For 6 crystals of four elements the calculated band gap and maximum atomic spin moment are given below. The calculations used PBE0 and were run in VASP. All structures had first been relaxed using r2SCAN.

```
crystal	band gap (eV)	max. spin moment of an atom (μB)
Ba2NiWO6 (Fm-3m)	4.987	1.75
Sr2NiWO6 (Fm-3m)	4.730	1.74
ZrHf2MoO8 (P-42m)	3.920	1.74
BaSrMn2O6 (P-6m2)	3.470	2.93
Ti2TaVO8 (Cm)	2.994	1.82
ScFeAu2O4 (C2/m)	2.072	4.21
```

There is a tendency for the band gap to go down as the maximum atomic spin moment goes up, with some exceptions. Compare Ba2NiWO6 and ZrHf2MoO8: maximum atomic spin moment 1.75 μB and 1.74 μB, band gap 4.987 eV and 3.920 eV. Here the crystal with the larger maximum atomic spin moment has the larger band gap, against the trend. Ba2NiWO6 has the largest band gap here, at 4.987 eV, and ScFeAu2O4 the smallest, at 2.072 eV.

It should be kept in mind that calculations like these do not show which of the crystals can be made. Some have so far been described only on paper.